Results for point defects in crystals that contain sulfur: change in volume per atom and distance to the site's neighbours

The table lists change in volume per atom and distance to the site's neighbours for 12 point defects in crystals that contain sulfur, calculated with PBE+D3(BJ) in VASP.

```
crystal      crystal structure                      defect  change in volume (%)  mean distance to neighbours (Å)
Sn3Se2S4                 P-3m1  Nb-doped, cell of 36 atoms                  −1.1                             2.50
Mo4Te3Se2S3               P3m1                    16.7% Sb                   0.0                             2.71
ZrSnS4                   P-3m1                    16.7% Nb                  −1.5                             2.50
SnSeS                     C2/m                    12.5% Nb                  −1.4                             2.57
Sb2SeSI2                P2_1/m  Pb-doped, cell of 24 atoms                   0.4                             2.88
HfS2                 CdI2 type   P-doped, cell of 27 atoms                  −1.6                             2.56
VWTe2S2                  P-6m2  In-doped, cell of 24 atoms                   3.8                             2.87
TiMoSeS3                  P3m1  As-doped, cell of 24 atoms                   0.0                             2.60
W4Se7S                      Pm                    14.3% Bi                   3.8                             2.93
Mo4Se7S                   P3m1                      25% Nb                   1.6                             2.57
NbWSe2S2                 P-6m2  Br-doped, cell of 24 atoms                   0.2                             2.62
Ga4SeS3                   P3m1                      25% Zn                   0.0                             2.31
```

Of all entries, W4Se7S with 14.3% Bi shows the largest distance to the site's neighbours (2.93 Å) and Ga4SeS3 with 25% Zn the smallest (2.31 Å). A larger change in volume per atom mostly goes with a larger distance to the site's neighbours in this table. Mo4Se7S with 25% Nb and Mo4Te3Se2S3 with 16.7% Sb do not follow this tendency. Mo4Se7S with 25% Nb has the larger change in volume per atom (1.6 % against 0.0 %), but its distance to the site's neighbours is smaller (2.57 Å against 2.71 Å). The 3 crystals that contain tungsten have a mean distance to the site's neighbours of 2.81 Å. For the others the mean is 2.58 Å.